## Formation energy, maximum zone-centre phonon frequency without LO shift and minimum optical phonon frequency in crystals of space group C2/m, computed values

The table lists 13 crystals of space group C2/m. For each one it gives the formation energy, maximum zone-centre phonon frequency without LO shift and minimum optical phonon frequency. All values were calculated with SevenNet-l3i5+D3(BJ) in SevenNet.

```
crystal    formation energy (eV/atom)  max. phonon at Γ, no LO shift (cm⁻¹)  min. optical phonon at Γ (cm⁻¹)
CaMgH4O4                       −1.845                                  3749                          −335.82
MgGeO3                         −2.120                                   811                           132.64
ScAlCu2O4                      −2.194                                   716                            97.83
In4GeO8                        −1.557                                   691                            44.87
Sc4GeO8                        −3.087                                   687                            94.70
NaLiAl2O4                      −2.725                                   687                           205.91
Sb2Te2O                        −0.476                                   520                           −27.25
ZrSn3S8                        −0.804                                   333                            42.61
WMoTeSe3                       −0.515                                   320                            16.63
CuBiCl4                        −0.808                                   233                           −83.88
GaCuBr4                        −0.737                                   207                           −37.52
Sb4Te3Se3                      −0.207                                   193                            42.19
Sb2Te2Se                       −0.186                                   184                            31.50
```

As a rule, a higher maximum zone-centre phonon frequency without LO shift comes with a lower formation energy. There may be exceptions. Compare CaMgH4O4 (maximum zone-centre phonon frequency without LO shift 3749 cm⁻¹, formation energy −1.845 eV/atom) with Sc4GeO8 (maximum zone-centre phonon frequency without LO shift 687 cm⁻¹, formation energy −3.087 eV/atom). CaMgH4O4 has the higher maximum zone-centre phonon frequency without LO shift, yet the higher formation energy.

For In4GeO8 and Sc4GeO8, the maximum zone-centre phonon frequency without LO shift is close: 691 cm⁻¹ versus 687 cm⁻¹. The formation energy is not close: −1.557 eV/atom versus −3.087 eV/atom. The formation energy is highest for Sb2Te2Se (−0.186 eV/atom) and lowest for Sc4GeO8 (−3.087 eV/atom). The mean formation energy is −2.001 eV/atom for the 7 crystals that contain oxygen. It is −0.543 eV/atom for the remaining crystals. In this table, imaginary phonon frequencies are listed as negative numbers. A single such frequency is enough to show that the structure is not stable in this form. Some of these crystals are known only on paper. These calculations do not tell us which ones can be made.